### A survey of lattice parameter a and transverse speed of sound in crystals of the Cu3Au type that contain tin

Using GPAW with PBEsol, the lattice parameter a and transverse speed of sound were calculated for 9 crystals of the Cu3Au type that contain tin, and the results are gathered in the table.

| crystal | a (Å) | transverse speed of sound (km/s) |
|---|---|---|
| Fe3Sn | 3.749 | 2.81 |
| Mg3Sn | 4.439 | 2.67 |
| Pd3Sn | 3.975 | 2.38 |
| CeSn3 | 4.634 | 2.18 |
| LaSn3 | 4.733 | 2.06 |
| Pt3Sn | 4.006 | 1.95 |
| CaSn3 | 4.686 | 1.94 |
| YSn3 | 4.637 | 1.71 |
| NaSn3 | 4.670 | 1.43 |

The transverse speed of sound and the lattice parameter a tend to run counter to each other, with a higher transverse speed of sound generally accompanied by a smaller lattice parameter a. LaSn3 does not fit this tendency: its transverse speed of sound is higher than that of YSn3 (2.06 km/s against 1.71 km/s), yet its lattice parameter a is larger (4.733 Å against 4.637 Å). At one end of the range sits LaSn3, with a lattice parameter a of 4.733 Å. At the other end is Fe3Sn, with 3.749 Å.